We report the volume per atom, longitudinal speed of sound, bulk modulus and transverse speed of sound of 11 crystals that contain iron. The values were obtained from PET-OMat-S calculations in UPET.

```
crystal         structure  volume per atom (Å³)  longitudinal speed of sound (km/s)  bulk modulus (GPa)  transverse speed of sound (km/s)
Al3Fe2Ni3            Amm2                11.832                                 6.2               166.3                               3.1
Fe2CoNiB2            Fmm2                 8.841                                 7.0               228.4                               3.8
CdFeCoSb2P6O24         R3                13.079                                 5.8                69.2                               3.4
Ti4Fe3Co            Im-3m                12.964                                 6.5               176.7                               3.4
FePd              WC type                13.857                                 5.0               161.6                               2.5
MnFe2CoNi8           P4mm                11.092                                 5.8               171.4                               3.3
FeCo3B2              Fmm2                 8.755                                 7.1               250.8                               3.8
Y3Sc3FeSbP             Pm                22.783                                 4.8                65.3                               2.7
Fe2Co5Ni           P4/mmm                11.074                                 5.3               164.8                               2.6
Mn2Zn4FePt           Pmmm                13.825                                 4.5               118.0                               2.4
LuFe4P12             Im-3                13.771                                 7.5               151.6                               4.6
```

A larger volume per atom generally goes with a lower bulk modulus, although not in every case. The tendency does not hold for Ti4Fe3Co and Fe2Co5Ni. Although Ti4Fe3Co has a larger volume per atom, 12.964 Å³ compared with 11.074 Å³, its bulk modulus of 176.7 GPa is higher than the 164.8 GPa of Fe2Co5Ni. The volume per atom is almost equal for CdFeCoSb2P6O24 (13.079 Å³) and Ti4Fe3Co (12.964 Å³), whereas the bulk modulus is 69.2 GPa and 176.7 GPa, respectively.